A table of density of states near the Fermi level and maximum atomic spin moment for point defects in crystals that contain oxygen

The following table gives 6 point defects in crystals that contain oxygen together with their density of states near the Fermi level and maximum atomic spin moment, as obtained from PBEsol calculations run in FLEUR MaX-R8.1.

| crystal | crystal structure | defect | DOS within 0.4 eV of the Fermi level (states/eV per atom) | max. spin moment of an atom (μB) |
|---|---|---|---|---|
| FeAgO2 | R-3m | 25% Mn | 0.5 | 2.319 |
| MgCoO2 | R-3m | 25% Bi | 0.3 | 2.374 |
| Sr2TiRuO6 | P4/mmm | 16.7% N | 0.3 | 0.000 |
| VO2 | rutile | 25% F | 0.5 | 1.364 |
| NiO | rock salt | 25% Li | 0.7 | 0.000 |
| Mg2VO4 | spinel | Nb-doped, cell of 28 atoms | 0.3 | 1.075 |

In this table the density of states near the Fermi level and the maximum atomic spin moment show no clear relation to each other.